For 7 titanium-doped crystals that contain oxygen, the table gives the maximum gap near the Fermi level, change in volume per atom and distance to the site's neighbours. These are calculated values, obtained with r2SCAN in VASP.

| crystal | crystal structure | defect | max. gap near the Fermi level (eV) | change in volume (%) | mean distance to neighbours (Å) |
|---|---|---|---|---|---|
| Zr3HfO8 | Pmm2 | Ti-doped, cell of 24 atoms | 3.84 | −0.7 | 1.88 |
| SiGeO4 | Cmmm | Ti-doped, cell of 24 atoms | 2.46 | 1.7 | 1.92 |
| WO3 | P4/ncc | Ti-doped, cell of 32 atoms | 0.79 | 0.1 | 1.96 |
| Mg2SiSnO6 | R3 | Ti-doped, cell of 40 atoms | 4.03 | −1.2 | 1.98 |
| SrHfO3 | cubic perovskite | Ti-doped, cell of 40 atoms | 3.36 | −1.6 | 1.99 |
| ZrHfO4 | Pmn2_1 | Ti-doped, cell of 24 atoms | 3.10 | −2.5 | 1.99 |
| LuYTa2O8 | P2 | Ti-doped, cell of 24 atoms | 3.97 | −1.2 | 2.03 |

The change in volume per atom spans a range from −2.5 % for Ti-doped ZrHfO4 up to 1.7 % for Ti-doped SiGeO4, which mark the smallest and largest values in the set. By and large, the change in volume per atom and the distance to the site's neighbours move in opposite directions here: where the change in volume per atom is larger, the distance to the site's neighbours is usually smaller.

Ti-doped LuYTa2O8 runs against this trend. Its change in volume per atom is larger than that of Ti-doped SrHfO3 (−1.2 % against −1.6 %), yet its distance to the site's neighbours is larger (2.03 Å against 1.99 Å). The 3 crystals that contain hafnium have a mean change in volume per atom of −1.6 %. The others average −0.1 %.